This table summarises the net spin moment per atom and formation energy of 12 crystals of space group Pmmm that contain cobalt. The values are not measured but were calculated with PBEsol in SIESTA. The column of mean atomic mass is obtained from the formula of each crystal rather than from the calculations.

| crystal | net moment per atom (μB) | formation energy (eV/atom) | mean atomic mass (u) |
|---|---|---|---|
| Fe2CoAu | 1.72 | 0.1146 | 91.9 |
| FeCoNi2 | 0.00 | 0.0822 | 58.0 |
| CoNi2W | 0.00 | 0.0365 | 90.0 |
| Fe6Co5Pd | 2.16 | −0.0011 | 61.3 |
| CoNiPdPt | 0.84 | −0.0032 | 104.8 |
| MnFe6Co5 | 2.19 | −0.0088 | 57.1 |
| Fe6Co5Ni | 2.16 | −0.0218 | 57.4 |
| TiCoCu2 | 0.08 | −0.0332 | 58.5 |
| Fe3Co3Pt2 | 1.74 | −0.0839 | 91.8 |
| FeCoNiPt | 1.39 | −0.1376 | 92.1 |
| Al4CoNi2Ag | 0.05 | −0.4611 | 49.0 |
| SrCaCo2O5 | 0.56 | −2.0042 | 36.2 |

Although the mean atomic mass of FeCoNi2 (58.0 u) is close to that of Fe6Co5Ni (57.4 u), their net spin moment per atom differs markedly: 0.00 μB against 2.16 μB. In these data, knowledge of the mean atomic mass gives little indication of the net spin moment per atom.